Computed transverse speed of sound, formation energy, shear modulus and maximum zone-centre phonon frequency without LO shift for crystals that contain tungsten

The table below lists the transverse speed of sound, formation energy, shear modulus and maximum zone-centre phonon frequency without LO shift of 14 crystals that contain tungsten, as calculated with PET-OMAD-S in UPET.

```
crystal,structure,transverse speed of sound (km/s),formation energy (eV/atom),shear modulus (GPa),"max. phonon at Γ, no LO shift (cm⁻¹)"
ZrTiWSi6,P2,4.162,-0.555,109.3,391
V2WP3,P-62c,4.101,-0.828,131.9,457
TiWSi4,Cmme,3.748,-0.485,98.3,385
Zr3Hf3WN7,I4mm,3.338,-1.659,127.2,618
WSiC2,Pm,3.196,0.320,86.4,874
NbAl7Rh3W,P312,2.951,-0.397,63.1,378
W2Mo5,C2/m,2.775,-0.002,100.2,243
W5MoN6,Imm2,2.769,-0.339,115.9,526
V2W,cubic Laves,2.690,-0.036,83.2,457
HfWSiC,Pmmm,2.689,0.290,86.0,483
Nb4W2C3,C2/m,2.526,-0.387,68.8,657
VW3,Cmmm,2.504,-0.041,104.0,272
ZrNbW,Imma,1.957,-0.027,41.4,285
Nb3W,R-3m,1.809,-0.005,37.0,214
```

Of the crystals in the table, V2WP3 had the highest shear modulus, at 131.9 GPa, and Nb3W the lowest, at 37.0 GPa. The table showed a tendency for the transverse speed of sound to be higher in crystals where the shear modulus was higher.

Compared with NbAl7Rh3W, VW3 had a higher shear modulus, 104.0 GPa against 63.1 GPa, and yet a lower transverse speed of sound, 2.504 km/s against 2.951 km/s, contrary to the tendency. For the 4 crystals in the table that contain niobium, the shear modulus averaged 52.6 GPa. The remaining crystals averaged 104.2 GPa.